Using MACE 0.3.16, the maximum shift of a host atom, outward shift of the neighbours and defect formation energy of the 9 carbon vacancies collected in this table were computed with MACE-MPA-0+D3(BJ).

| crystal | crystal structure | defect | max. shift of a host atom (Å) | mean outward shift of neighbours (Å) | defect formation energy (eV) |
|---|---|---|---|---|---|
| Al2TeC | R3m | C vacancy, cell of 27 atoms | 0.59 | 0.1 | 0.62 |
| ZnCO3 | R-3c | C vacancy, cell of 39 atoms | 0.09 | 0.0 | 9.09 |
| HfSiC2 | P3m1 | C vacancy (site 3 of 6), cell of 35 atoms | 0.52 | 0.2 | −0.53 |
| ZrSiC2 | P3m1 | C vacancy (next to 4 Zr), cell of 31 atoms | 0.55 | 0.1 | −0.01 |
| SiSnC2 | P3m1 | C vacancy (next to 1 Si), cell of 31 atoms | 0.16 | 0.0 | 0.19 |
| SiC | P3m1 | C vacancy (site 2 of 3), cell of 23 atoms | 0.20 | 0.2 | 2.38 |
| Si5SnC6 | P3m1 | C vacancy (site 3 of 6), cell of 47 atoms | 0.13 | −0.1 | −0.68 |
| ZnCdC2O6 | R-3 | C vacancy, cell of 39 atoms | 0.21 | −0.2 | 9.07 |
| Si4SnC5 | P3m1 | C vacancy (site 2 of 5), cell of 29 atoms | 0.17 | −0.1 | −0.78 |

Among these crystals, the C vacancy in ZnCO3 has the highest defect formation energy, 9.09 eV, and the C vacancy in Si4SnC5 the lowest defect formation energy, −0.78 eV. No clear relation between the outward shift of the neighbours and the defect formation energy is apparent in this table. A mean defect formation energy of 0.09 eV is found for the 6 entries that contain silicon, while the remaining entries give 6.26 eV.

All defects are treated as neutral. Their energies are given for atoms exchanged with the pure elements.